# On the minimum optical phonon frequency and maximum zone-centre phonon frequency without LO shift of crystals that contain antimony

Calculations with PET-OMat-S in UPET yield the minimum optical phonon frequency and maximum zone-centre phonon frequency without LO shift of 10 crystals that contain antimony, which the table collects. Mean atomic masses are given by the formula of each crystal and are not calculated results.

<table>
<tr><th>crystal</th><th>structure</th><th>mean atomic mass (u)</th><th>min. optical phonon at Γ (cm⁻¹)</th><th>max. phonon at Γ, no LO shift (cm⁻¹)</th></tr>
<tr><td>In2AuSb3</td><td>Imm2</td><td>132.0</td><td>31</td><td>152</td></tr>
<tr><td>CaMnSb2</td><td>I4/mmm</td><td>84.6</td><td>-41</td><td>206</td></tr>
<tr><td>Mn2NiPdSb2</td><td>P-62m</td><td>86.4</td><td>-27</td><td>223</td></tr>
<tr><td>Al4Sb3As</td><td>P-43m</td><td>68.5</td><td>67</td><td>341</td></tr>
<tr><td>Al7Sb4P3</td><td>Imm2</td><td>54.9</td><td>46</td><td>405</td></tr>
<tr><td>Al2SbAs2P</td><td>Cm</td><td>59.4</td><td>66</td><td>441</td></tr>
<tr><td>ScIn4SbAs5N</td><td>P3m1</td><td>84.6</td><td>20</td><td>555</td></tr>
<tr><td>SbTe3H</td><td>R-3</td><td>101.1</td><td>-811</td><td>689</td></tr>
<tr><td>Al2In3Sb3N2</td><td>Imm2</td><td>79.2</td><td>11</td><td>711</td></tr>
<tr><td>AlGaSbN</td><td>P3m1</td><td>58.1</td><td>68</td><td>732</td></tr>
</table>

Of the crystals in the table, AlGaSbN has the highest minimum optical phonon frequency, 68 cm⁻¹, and SbTe3H the lowest minimum optical phonon frequency, -811 cm⁻¹. The mean atomic mass and the minimum optical phonon frequency mostly move in opposite directions: crystals with a higher mean atomic mass usually show a lower minimum optical phonon frequency. Compare In2AuSb3 and CaMnSb2: the first has the higher mean atomic mass, 132.0 u against 84.6 u, but its minimum optical phonon frequency is higher, 31 cm⁻¹ against -41 cm⁻¹.

Frequencies listed with a minus sign are imaginary. A structure with an imaginary mode is not stable in this form.